## Maximum gap near the Fermi level and change in volume per atom of aluminium-doped crystals that contain oxygen: calculated values

The table lists the calculated maximum gap near the Fermi level and change in volume per atom of 6 aluminium-doped crystals that contain oxygen. All values were obtained with PBEsol in VASP.

| crystal | crystal structure | defect | max. gap near the Fermi level (eV) | change in volume (%) |
|---|---|---|---|---|
| HfSiO4 | F-43m | Al-doped, cell of 24 atoms | 4.8 | -4.3 |
| CdHClO | P6_3mc | Al-doped, cell of 32 atoms | 2.2 | -1.3 |
| Cd2GeSnO6 | R3 | Al-doped, cell of 40 atoms | 1.0 | 0.0 |
| MgZnO2 | P3m1 | Al-doped, −1.5% biaxial strain in the (0001) plane, cell of 36 atoms | 1.5 | 0.2 |
| LiInSi2O6 | C2/c | Al-doped, cell of 40 atoms | 3.6 | 1.4 |
| Si3GeO8 | R-3 | Al-doped, cell of 24 atoms | 3.1 | 1.7 |

Of all entries, Al-doped HfSiO4 has the largest maximum gap near the Fermi level (4.8 eV) and Al-doped Cd2GeSnO6 the smallest maximum gap near the Fermi level (1.0 eV). In this set, the change in volume per atom does not follow the maximum gap near the Fermi level in any clear way. The mean maximum gap near the Fermi level is 3.8 eV among the 3 crystals that contain silicon and 1.6 eV among the others.